For 16 point defects in crystals that contain aluminium, the outward shift of the neighbours and maximum shift of a host atom were calculated with SevenNet-l3i5 using SevenNet. The results are tabulated below.

```
crystal        crystal structure                                                               defect  mean outward shift of neighbours (Å)  max. shift of a host atom (Å)
AlRu                   CsCl type                                  Ru-on-Al antisite, cell of 32 atoms                                  0.02                          0.016
TiAlCu                      P3m1                                         Ti vacancy, cell of 26 atoms                                 -0.02                          0.030
GaAlN2                      R-3m                                  Ga-on-Al antisite, cell of 32 atoms                                  0.04                          0.046
Ga3AlN4                    P-43m                                  Ga-on-Al antisite, cell of 32 atoms                                  0.05                          0.054
Al3GaO6                       R3                                  Al-on-Ga antisite, cell of 40 atoms                                 -0.06                          0.069
Ti2Al2NiCu2Ir              P-4m2                    Ni-on-Cu antisite (site 2 of 2), cell of 32 atoms                                 -0.05                          0.077
AlGa4As4P                    R3m                     P-on-As antisite (site 1 of 4), cell of 30 atoms                                 -0.08                          0.085
AlGaIn2O6                     R3                    Ga-on-In antisite (site 1 of 2), cell of 40 atoms                                 -0.11                          0.157
LiAl                        R-3m  Li vacancy, +2% biaxial strain in the (111) plane, cell of 31 atoms                                 -0.10                          0.171
AlIn4AsP4                    R3m                     Al-on-P antisite (site 1 of 4), cell of 30 atoms                                  0.14                          0.196
AlGa4Sb5                    Imm2                           Ga vacancy (site 1 of 2), cell of 29 atoms                                 -0.26                          0.261
Al5Co                       P2/m  Co vacancy, +2% biaxial strain in the (001) plane, cell of 23 atoms                                  0.07                          0.283
TaVAl2O8                      Cm                           Al vacancy (site 1 of 2), cell of 35 atoms                                  0.15                          0.287
Al2Ga3InN6                    Cm                           Ga vacancy (site 3 of 3), cell of 35 atoms                                  0.23                          0.289
Al2GaN3                   P6_3mc                  N vacancy (next to 3 Al and 1 Ga), cell of 47 atoms                                 -0.08                          0.335
Al6SbAs5                    P31m                           As vacancy (site 1 of 2), cell of 35 atoms                                 -0.36                          0.873
```

The outward shift of the neighbours was largest for the Ga vacancy in Al2Ga3InN6 (0.23 Å) and smallest for the As vacancy in Al6SbAs5 (-0.36 Å). Across these crystals, the outward shift of the neighbours showed no clear dependence on the maximum shift of a host atom.